Effective hole mass and effective electron mass for a set of crystals that contain silicon

For 15 crystals that contain silicon, effective hole mass and effective electron mass were computed with VASP at the LAK level and are collected below. The structures used here come from relaxations with PBEsol. Unlike the other columns, the mean atomic mass comes from the formula alone.

| crystal | hole mass (mₑ) | mean atomic mass (u) | electron mass (mₑ) |
|---|---|---|---|
| Ti5Pt5Si2Ge3 (R3m) | 0.637 | 99.25 | 0.566 |
| ZrSiO4 (P-4m2) | 1.821 | 30.55 | 0.372 |
| ZrSiC2 (P6_3mc) | 0.309 | 35.83 | 0.257 |
| LuYSi2O7 (C2) | 2.598 | 39.28 | 0.514 |
| Si3SnO8 (Immm) | 1.361 | 27.58 | 0.358 |
| Si3N4 (P6_3/m) | 1.037 | 20.04 | 0.496 |
| Si3Ge2 (C2/m) | 0.190 | 45.90 | 0.268 |
| Si7Ge2Sn (R3m) | 0.240 | 46.06 | 0.295 |
| SiGe3 (P-4m2) | 0.136 | 61.49 | 0.133 |
| Mg2SiSnN4 (Pc) | 1.191 | 31.43 | 0.304 |
| Si7Ge (R3m) | 0.222 | 33.65 | 0.283 |
| TiSiO4 (Cmmm) | 1.767 | 23.32 | 0.942 |
| Si3GeO8 (C2) | 2.442 | 23.74 | 0.536 |
| Si5Sn (I-4m2) | 0.207 | 43.19 | 0.298 |
| SnSiO4 (P2) | 6.088 | 35.13 | 0.469 |

We find the smallest effective hole mass for SiGe3, 0.136 mₑ, and the largest for SnSiO4, 6.088 mₑ. In general, effective hole mass and effective electron mass rise together in this set.

For ZrSiO4 and Ti5Pt5Si2Ge3, the trend is reversed: 1.821 mₑ against 0.637 mₑ in effective hole mass, but 0.372 mₑ against 0.566 mₑ in effective electron mass, so the effective electron mass of ZrSiO4 is smaller. Among the 6 crystals that contain oxygen, the mean effective hole mass is 2.679 mₑ. For all others it is 0.463 mₑ.